The table below gives the calculated minimum direct gaps of 7 crystals of space group R3m, obtained with LDA (VWN) in FLEUR MaX-R8.1. The geometries used here come from an earlier relaxation with r2SCAN. Note on the columns: the mean atomic mass is taken from the formula, not calculated.

| crystal | mean atomic mass (u) | minimum direct gap (eV) |
|---|---|---|
| In2O3 | 55.5 | 0.9 |
| Tl3AsS3 | 112.0 | 1.0 |
| InGaZnO4 | 44.8 | 1.2 |
| HfSiC2 | 57.6 | 1.2 |
| ScZnGaO4 | 34.9 | 2.4 |
| GaBN2 | 27.1 | 3.4 |
| Al2O3 | 20.4 | 4.2 |

The mean atomic mass generally runs against the minimum direct gap: where one is larger, the other is usually lower. One exception is Tl3AsS3, whose minimum direct gap of 1.0 eV is larger than the 0.9 eV of In2O3, whilst its mean atomic mass, 112.0 u, is higher than 55.5 u. The largest minimum direct gap belongs to Al2O3 (4.2 eV), the smallest minimum direct gap to In2O3 (0.9 eV).